### Density and lattice parameter a for a set of crystals of space group P4/nmm that contain fluorine

This file holds density and lattice parameter a for 10 crystals of space group P4/nmm that contain fluorine. The values come from rev-vdW-DF2 calculations run in CP2K. The mean atomic mass is given by the formula of each crystal. It is not a result of the calculations.

\begin{tabular}{lrrr}
\hline
crystal & mean atomic mass (u) & density (g/cm³) & a (Å) \\
\hline
CsRbNaScF6 & 40.0 & 3.9 & 6.221 \\
SrClF & 47.4 & 4.0 & 4.139 \\
BaGeF4 & 47.7 & 4.9 & 4.344 \\
SrBrF & 62.2 & 4.7 & 4.234 \\
CaBiS2F & 66.4 & 5.0 & 3.979 \\
SrCuTeF & 74.4 & 5.9 & 4.272 \\
BaBiS2F & 85.9 & 5.6 & 4.225 \\
BaCdAsF & 85.9 & 6.0 & 4.462 \\
BaIF & 94.4 & 5.4 & 4.676 \\
PbIF & 117.7 & 7.1 & 4.282 \\
\hline
\end{tabular}

The lattice parameter a does not follow the mean atomic mass in any clear way in these data. CsRbNaScF6 has the largest lattice parameter a in the table, 6.221 Å. CaBiS2F has the smallest lattice parameter a, 3.979 Å.